## Crystals of space group F-43m that contain oxygen: calculated formation energy and lattice parameter a

We report the formation energy and lattice parameter a of 16 crystals of space group F-43m that contain oxygen, calculated at the MACE-MPA-0 level with MACE. We list the mean atomic mass for reference. It follows from the formula.

```
crystal     formation energy (eV/atom)  a (Å)  mean atomic mass (u)
BaNaHfNbO6                      −3.042   8.23                 52.77
KBaNbPbO6                       −2.226   8.43                 57.25
MgAl4CuO8                       −2.781   8.18                 23.13
CsCaHfNbO6                      −2.877   8.28                 54.04
NaSrNbBiO6                      −2.186   8.44                 50.85
KIO4                            −0.788   8.32                 38.33
MgIn4CdO8                       −1.807   9.19                 51.71
BaSrHfNbO6                      −3.187   8.30                 59.23
HfZn4SnO8                       −1.928   8.77                 49.05
SiSn6O8                         −1.735  10.45                 57.89
ZnGa4CdO8                       −1.855   8.60                 41.76
CaTiSnPbO6                      −2.355   8.02                 50.98
SrCaScTcO6                      −2.727   8.03                 36.56
MgZnO2                          −2.162   9.23                 30.42
ZnIn4CuO8                       −1.502   9.04                 51.16
SrCaHfGeO6                      −2.949   7.91                 47.48
```

The lattice parameter a ranges from 7.91 Å for SrCaHfGeO6 to 10.45 Å for SiSn6O8. The lattice parameter a and the formation energy broadly rise together: where the lattice parameter a is larger, the formation energy is mostly higher. MgZnO2 and KIO4 go against this trend: MgZnO2 has the larger lattice parameter a of the two (9.23 Å against 8.32 Å), yet its formation energy is lower (−2.162 eV/atom against −0.788 eV/atom). With almost equal lattice parameters a of 8.23 Å and 8.32 Å, BaNaHfNbO6 and KIO4 still differ clearly in formation energy: −3.042 eV/atom against −0.788 eV/atom.